Here we list 11 crystals of space group P6/mmm together with their elastic constant C44 and product of resistivity and mean free path. The values are results of PBEsol calculations that we run in GPAW.

| crystal | C44 (GPa) | resistivity × mean free path (×10⁻¹⁶ Ω m²) |
|---|---|---|
| MoB2 | 165 | 5.18 |
| YGa2 | 61 | 14.41 |
| Na2Tl | 3 | 14.36 |
| Li2Ag | 10 | 10.23 |
| Li2Pt | 19 | 13.16 |
| Ti | 57 | 14.03 |
| YB2 | 173 | 11.25 |
| NbB2 | 237 | 6.04 |
| VB2 | 240 | 7.14 |
| NbAl2 | 90 | 11.33 |
| CrB2 | 180 | 5.94 |

- At the top of the range for product of resistivity and mean free path stands YGa2 with 14.41 ×10⁻¹⁶ Ω m². At the bottom stands MoB2 with 5.18 ×10⁻¹⁶ Ω m².
- Crystals with a larger product of resistivity and mean free path mostly have a lower elastic constant C44.
- The tendency does not hold for YGa2 and Li2Ag. With 14.41 ×10⁻¹⁶ Ω m² against 10.23 ×10⁻¹⁶ Ω m², YGa2 has the larger product of resistivity and mean free path, yet its elastic constant C44 (61 GPa) is higher than that of Li2Ag (10 GPa).
- For the 5 crystals that contain boron, the mean product of resistivity and mean free path is 7.11 ×10⁻¹⁶ Ω m². For all others it is 12.92 ×10⁻¹⁶ Ω m².